### Data set: net spin moments per atom of crystals that contain fluorine

We calculate the net spin moments per atom of 9 crystals that contain fluorine with r2SCAN, running VASP, and collect the results in this table. A prior relaxation with PBE+U provides the crystal structures for these calculations. The calculations do not produce the mean atomic mass. We compute it from the formula.

| crystal | structure | net moment per atom (μB) | mean atomic mass (u) |
|---|---|---|---|
| Ca2MnO3F | P4/nmm | 0.57 | 29 |
| LiMnCuF6 | P4_2nm | 0.33 | 27 |
| NaTl2NiF6 | Fm-3m | 0.30 | 60 |
| Li2NiF4 | Imma | 0.29 | 21 |
| NaVF5 | Pnma | 0.14 | 24 |
| VCuO2F2 | P2_1/c | 0.12 | 31 |
| Na2CaNiF7 | Ima2 | 0.09 | 25 |
| Al2NiF9 | Cmcm | 0.00 | 24 |
| MnAgPtF6 | Cc | 0.00 | 52 |

In these data, the net spin moment per atom does not follow the mean atomic mass in any clear way.